The effective electron mass and minimum direct gap of 10 crystals that contain niobium were calculated with r2SCAN in VASP 6.6.1, and the results are collected in the following table. All values refer to crystal structures that had been relaxed with PBE in an earlier step. Unlike the other columns, the mean atomic mass is determined by the formula alone and was not calculated.

| crystal | mean atomic mass (u) | electron mass (mₑ) | minimum direct gap (eV) |
|---|---|---|---|
| K2TaNbO6 (R3m) | 44.80 | 0.65 | 2.7 |
| Na2TaNbO6 (R3) | 41.58 | 0.75 | 3.1 |
| Ta3NbO10 (Amm2) | 56.84 | 0.91 | 3.1 |
| KNaNb2O6 (R3m) | 34.39 | 0.95 | 2.9 |
| Ba2NbBiO6 (Fm-3m) | 67.25 | 1.06 | 2.6 |
| Li2NbPO6 (R3) | 23.38 | 1.68 | 3.6 |
| LuNbO4 (P2_1) | 55.31 | 2.06 | 3.3 |
| Cs3NbO8 (I-42m) | 51.64 | 2.17 | 3.5 |
| Rb3NbO8 (I-42m) | 39.78 | 2.48 | 3.4 |
| K3NbO8 (I-42m) | 28.18 | 2.67 | 3.4 |

Minimum direct gap and effective electron mass are positively correlated in this set: crystals whose minimum direct gap is larger mostly have a larger effective electron mass. One exception concerns Na2TaNbO6 and Ba2NbBiO6. The minimum direct gap is larger for Na2TaNbO6 (3.1 eV) than for Ba2NbBiO6 (2.6 eV), whereas the effective electron mass is smaller for Na2TaNbO6 (0.75 mₑ) than for Ba2NbBiO6 (1.06 mₑ). Likewise, Li2NbPO6 combines a larger minimum direct gap than Rb3NbO8 (3.6 eV versus 3.4 eV) with a smaller effective electron mass (1.68 mₑ versus 2.48 mₑ). Not all of these crystals are necessarily makeable, and calculations of this kind do not decide the matter. Some exist only on paper.